On the effective electron mass and minimum direct gap of crystals of three elements

Calculations with SIESTA at the PBEsol+D3(BJ) level furnish the effective electron mass and minimum direct gap of the 8 crystals of three elements collected in the following table. Before these calculations, the structures were relaxed using PBE+D3(BJ). The mean atomic mass is not a result of the calculations but follows directly from the chemical formula.

| crystal | electron mass (mₑ) | mean atomic mass (u) | minimum direct gap (eV) |
|---|---|---|---|
| AlB2N3 (P6_3/mmc) | 0.687 | 15 | 2.34 |
| AlB3N4 (Imm2) | 0.624 | 14 | 2.78 |
| MgCdCl4 (C2/m) | 0.426 | 46 | 4.05 |
| Sn3SeS5 (R3) | 0.344 | 66 | 1.21 |
| SbSeI (Pnma) | 0.243 | 109 | 1.30 |
| Ga4Se3S (P3m1) | 0.123 | 68 | 0.85 |
| Ga4TeSe3 (P3m1) | 0.080 | 80 | 0.40 |
| GaInSe2 (P-3m1) | 0.072 | 86 | 0.37 |

The minimum direct gap and the effective electron mass broadly rise together: where the one is larger, the other is usually larger as well. Compare MgCdCl4 with AlB2N3: the minimum direct gap is larger for MgCdCl4 (4.05 eV, against 2.34 eV), whereas the effective electron mass is smaller (0.426 mₑ, against 0.687 mₑ).

No crystal in the table exceeds MgCdCl4 in minimum direct gap (4.05 eV), and none falls below GaInSe2 (0.37 eV). Those crystals that contain selenium, 5 in number, average 0.83 eV in minimum direct gap, whereas the rest average 3.06 eV.